Crystals with the cubic perovskite structure that contain oxygen compared by band gap, lattice parameter a and Young's modulus

We calculated the band gap, lattice parameter a and Young's modulus for 12 crystals with the cubic perovskite structure that contain oxygen, using r2SCAN in VASP, and collected the results in the table that follows.

| crystal | band gap (eV) | a (Å) | Young's modulus (GPa) |
|---|---|---|---|
| AlGaO3 | 0.0 | 3.62 | 199.05 |
| LuCuO3 | 0.0 | 3.73 | 244.73 |
| CaGeO3 | 1.6 | 3.74 | 336.98 |
| YCuO3 | 0.0 | 3.75 | 248.56 |
| GdGaO3 | 2.8 | 3.82 | 295.44 |
| CaMoO3 | 0.0 | 3.93 | 191.81 |
| SrMoO3 | 0.0 | 3.98 | 233.85 |
| SrNbO3 | 0.0 | 4.04 | 233.33 |
| LaNbO3 | 0.0 | 4.05 | 101.74 |
| BaZrO3 | 3.7 | 4.21 | 252.06 |
| RbBiO3 | 0.0 | 4.27 | 190.92 |
| BaPbO3 | 0.0 | 4.32 | 177.68 |

If you run down the column, CaGeO3 has the highest Young's modulus at 336.98 GPa, and LaNbO3 has the lowest at 101.74 GPa. Looking across the table, a larger band gap tends to come with a higher Young's modulus. An exception is BaZrO3: its band gap is larger than that of CaGeO3 (3.7 eV against 1.6 eV), yet its Young's modulus is lower (252.06 GPa against 336.98 GPa).